# Sheets that contain zirconium: ionisation energy and minimum direct gap

We calculated the ionisation energy and minimum direct gap of 10 sheets that contain zirconium with r2SCAN. The calculations used GPAW 26.7.0. The table gives the results. Before these calculations, all structures had been relaxed with PBEsol.

<table>
<tr><th>crystal</th><th>ionisation energy (eV)</th><th>minimum direct gap (eV)</th></tr>
<tr><td>ZrTe2O8</td><td>9.448</td><td>3.4</td></tr>
<tr><td>ZrMo2O8</td><td>9.196</td><td>3.8</td></tr>
<tr><td>Zr2SeS3</td><td>6.354</td><td>1.1</td></tr>
<tr><td>ZrSn2Se6</td><td>6.179</td><td>1.2</td></tr>
<tr><td>Zr2Hf2Se5S3</td><td>6.021</td><td>0.9</td></tr>
<tr><td>ZrHfSe4</td><td>5.807</td><td>0.7</td></tr>
<tr><td>ZrHfP2ICl</td><td>5.804</td><td>1.5</td></tr>
<tr><td>ZrHf2Se6</td><td>5.787</td><td>0.9</td></tr>
<tr><td>ZrTiSe2S2</td><td>5.717</td><td>0.2</td></tr>
<tr><td>Zr2TeSe2S</td><td>5.300</td><td>0.4</td></tr>
</table>

The minimum direct gap largely follows the ionisation energy. Crystals with a higher ionisation energy mostly show a larger minimum direct gap. Zr2SeS3 and ZrHfP2ICl go against this trend. The ionisation energy of Zr2SeS3 is higher (6.354 eV against 5.804 eV). Yet its minimum direct gap is smaller: 1.1 eV against 1.5 eV.